## Table of band gap, lattice parameter a and formation energy for crystals of space group Pmmm

Consider 7 crystals of space group Pmmm. For each of them, band gap, lattice parameter a and formation energy were calculated with PBE, using ABINIT, and the results are collected in the table.

```
crystal      band gap (eV)   a (Å)  formation energy (eV/atom)
BaSrZrTiO6             2.3  4.1149                     −3.1597
CsKPdBr4               1.3  4.6769                     −1.2852
KLiPdBr4               0.9  4.0313                     −1.1122
KAgPdBr4               0.8  4.0351                     −0.7703
Zr3Ti3In2C2            0.0  4.2637                     −0.5720
Ti2SiGe                0.0  3.6648                     −0.4775
ZrTiH2                 0.0  3.0686                     −0.3741
```

As a rule, though not without exceptions, a higher formation energy goes with a smaller lattice parameter a in this table. Zr3Ti3In2C2 runs against this trend. Its formation energy is higher than that of KLiPdBr4 (−0.5720 eV/atom against −1.1122 eV/atom), yet its lattice parameter a is larger (4.2637 Å against 4.0313 Å).

Keep in mind that PBE usually gives band gaps smaller than those measured. Keep in mind that some of these crystals exist only on paper, and calculations like these do not tell us whether all of them can be made.